The mean nearest-neighbour distance, effective hole mass and band gap in the following table were computed in VASP 6.6.1 with r2SCAN, for 6 crystals of space group Ibam.

| crystal | mean nearest-neighbour distance (Å) | hole mass (mₑ) | band gap (eV) |
|---|---|---|---|
| Y2Br3N | 2.584 | 0.67 | 3.385 |
| K2MnS2 | 2.732 | 1.14 | 1.919 |
| Cs2SnAs2 | 3.107 | 0.99 | 1.256 |
| K2SnAs2 | 2.933 | 1.39 | 1.317 |
| YB3O6 | 1.476 | 2.29 | 5.643 |
| Rb2SnAs2 | 3.010 | 1.16 | 1.182 |

Cs2SnAs2 has the largest mean nearest-neighbour distance in the table, 3.107 Å, and YB3O6 the smallest, 1.476 Å. Crystals with a larger band gap mostly have a smaller mean nearest-neighbour distance. Compare Cs2SnAs2 and Rb2SnAs2: the band gap is larger for Cs2SnAs2 (1.256 eV, against 1.182 eV), but the mean nearest-neighbour distance is larger (3.107 Å, against 3.010 Å).